The following table gives calculated values for 10 crystals that contain chromium. The transverse speed of sound, maximum zone-centre phonon frequency without LO shift and volume per atom were computed with PET-OMat-S, and all runs were performed with UPET.

```
crystal     structure  transverse speed of sound (km/s)  max. phonon at Γ, no LO shift (cm⁻¹)  volume per atom (Å³)
CrAlB3             Cm                             5.923                                   807                   9.1
CrCoB2           Amm2                             4.837                                   759                   8.2
TiCrN2         P4/mmm                             4.806                                   507                   9.2
Cr4GaSiC2       P-6m2                             4.121                                   655                  10.9
NbCrMo2C2        P3m1                             3.735                                   649                  12.3
Zr2Hf3CrN6       P2/m                             3.531                                   540                  11.4
CrWO6            P2_1                             3.172                                  1022                  13.5
Cr3Mo3Sn2         R32                             2.679                                   247                  15.3
Cr2CdS4        spinel                             2.406                                   371                  19.6
Cr2Te3            R-3                             2.034                                   221                  25.3
```

Among all entries, the maximum zone-centre phonon frequency without LO shift is highest for CrWO6, with 1022 cm⁻¹, and lowest for Cr2Te3, with 221 cm⁻¹. Crystals with a higher transverse speed of sound tend to have a higher maximum zone-centre phonon frequency without LO shift as well, although the relation is not strict. TiCrN2 and CrWO6 form an exception: the higher transverse speed of sound belongs to TiCrN2 (4.806 km/s, compared with 3.172 km/s), whereas its maximum zone-centre phonon frequency without LO shift (507 cm⁻¹) is lower than that of CrWO6 (1022 cm⁻¹).